Calculated band gaps of crystals that contain selenium

The table lists the band gaps of 9 crystals that contain selenium, calculated with PBEsol in GPAW 26.7.0 with local orbitals. Before the property calculations, each structure was relaxed with rev-vdW-DF2. The listed mean atomic mass derives from composition alone, not from the calculations. Measured band gaps are usually larger than those obtained with PBEsol.

<table>
<tr><th>crystal</th><th>structure</th><th>mean atomic mass (u)</th><th>band gap (eV)</th></tr>
<tr><td>Ge4TeSe2S</td><td>Pm</td><td>76.0</td><td>0.656</td></tr>
<tr><td>ZrHf3Se4S4</td><td>P3m1</td><td>89.2</td><td>0.000</td></tr>
<tr><td>Sn4TeSe2S</td><td>Pm</td><td>99.1</td><td>0.467</td></tr>
<tr><td>PdPtSe4</td><td>P2_1/c</td><td>102.9</td><td>0.000</td></tr>
<tr><td>Mo4Te7Se</td><td>P3m1</td><td>113.0</td><td>0.455</td></tr>
<tr><td>Sn4Te7Se</td><td>P3m1</td><td>120.6</td><td>0.000</td></tr>
<tr><td>W4Te7Se</td><td>P3m1</td><td>142.3</td><td>0.619</td></tr>
<tr><td>Re4Te7Se</td><td>P3m1</td><td>143.1</td><td>0.000</td></tr>
<tr><td>Pb4TeSe2S</td><td>Pm</td><td>143.3</td><td>0.430</td></tr>
</table>

In the series Ge4TeSe2S 0.656 eV, Sn4TeSe2S 0.467 eV, Pb4TeSe2S 0.430 eV, one element moves down its group, and the band gap decreases with every step. Compared across the table, mean atomic mass and band gap follow no evident pattern. For W4Te7Se and Re4Te7Se, the mean atomic mass is almost the same, 142.3 u and 143.1 u, whereas the band gap is clearly different, 0.619 eV and 0.000 eV.